Change in volume per atom, distance to the site's neighbours and maximum gap near the Fermi level of cadmium-doped crystals

We calculate the change in volume per atom, distance to the site's neighbours and maximum gap near the Fermi level of 10 cadmium-doped crystals. We use PBE and run the calculations in VASP. The table below shows the results.

| crystal | crystal structure | defect | change in volume (%) | mean distance to neighbours (Å) | max. gap near the Fermi level (eV) |
|---|---|---|---|---|---|
| ScGaO3 | R3c | Cd-doped, cell of 40 atoms | 3.17 | 2.29 | 3.137 |
| Li2S | antifluorite | Cd-doped, cell of 48 atoms | 3.06 | 2.73 | 2.728 |
| AlGa3O6 | R3 | Cd-doped, cell of 40 atoms | 3.60 | 2.22 | 2.298 |
| Al3InN4 | P-43m | Cd-doped, cell of 32 atoms | 0.30 | 2.19 | 2.100 |
| Na3WN3 | Cc | Cd-doped, cell of 28 atoms | 0.00 | 2.36 | 1.421 |
| Al3Ga2InN6 | P3m1 | Cd-doped, cell of 36 atoms | 1.88 | 2.22 | 1.341 |
| Al3GaIn2N6 | P3m1 | Cd-doped, cell of 48 atoms | 1.27 | 2.21 | 0.936 |
| HgSe | P3_221 | Cd-doped, cell of 24 atoms | -2.70 | 2.64 | 0.911 |
| NaTiCu3Se4 | P-43m | Cd-doped, cell of 36 atoms | 0.10 | 2.71 | 0.720 |
| Y2GaInN4 | P-42m | Cd-doped, cell of 32 atoms | 0.12 | 2.33 | 0.590 |

Crystals with a larger change in volume per atom mostly have a larger maximum gap near the Fermi level as well. Cd-doped Al3InN4 has a change in volume per atom of 0.30 % and a maximum gap near the Fermi level of 2.100 eV. Cd-doped Al3Ga2InN6 has a larger change in volume per atom, 1.88 %. Its maximum gap near the Fermi level, 1.341 eV, is nonetheless smaller. This pair goes against the trend. Cd-doped Y2GaInN4 shows the smallest maximum gap near the Fermi level, 0.590 eV. Cd-doped ScGaO3 shows the largest, 3.137 eV.